Formation energy, shear modulus, maximum atomic spin moment and transverse speed of sound for a set of crystals that contain gadolinium

Calculations with r2SCAN in the unnamed code were carried out for 9 crystals that contain gadolinium, and the resulting formation energy, shear modulus, maximum atomic spin moment and transverse speed of sound are tabulated below.

| crystal | structure | formation energy (eV/atom) | shear modulus (GPa) | max. spin moment of an atom (μB) | transverse speed of sound (km/s) |
|---|---|---|---|---|---|
| GdY3Sc4O12 | Pm | −3.852 | 89.19 | 6.91 | 4.08 |
| GdYSc2O6 | Pmn2_1 | −3.837 | 88.97 | 6.91 | 3.92 |
| GdScO3 | Pnma | −3.808 | 88.54 | 6.92 | 3.65 |
| GdGa3O6 | R3 | −2.420 | 73.97 | 6.90 | 3.21 |
| GdGa3O6 | C2/m | −2.404 | 62.53 | 6.91 | 3.19 |
| Gd3GaO6 | R3 | −3.205 | 56.97 | 6.92 | 2.70 |
| Gd4BiSbO4 | Pmmn | −2.870 | 35.01 | 6.91 | 2.06 |
| Gd4BiSbO4 | P4/mmm | −2.874 | 34.72 | 6.92 | 2.05 |
| Gd4BiSbN4 | P4/mmm | −0.938 | 18.76 | 6.86 | 1.55 |

At one end of the range lies Gd4BiSbN4, whose formation energy of −0.938 eV/atom is the highest in the table. At the other end lies GdY3Sc4O12, with −3.852 eV/atom. The formation energy and the transverse speed of sound are seen to move in opposite directions in most cases, so that crystals with a higher formation energy tend to show a lower transverse speed of sound. An exception to this is found in GdGa3O6 (C2/m) and Gd4BiSbO4 (P4/mmm). The formation energy of GdGa3O6 (C2/m) is higher (−2.404 eV/atom against −2.874 eV/atom), yet its transverse speed of sound is higher, at 3.19 km/s compared with 2.05 km/s. Another case of this kind is found when GdGa3O6 (R3) is compared with Gd3GaO6. The higher formation energy belongs to GdGa3O6 (R3) (−2.420 eV/atom versus −3.205 eV/atom), but a transverse speed of sound of 3.21 km/s is obtained for it, which is higher than the 2.70 km/s of Gd3GaO6. If the crystals that contain scandium are taken separately, 3 in number, their mean formation energy is found to be −3.832 eV/atom, compared with −2.452 eV/atom for the remainder. Calculations of this kind do not show whether all of these crystals can be made, and some of them exist only on paper.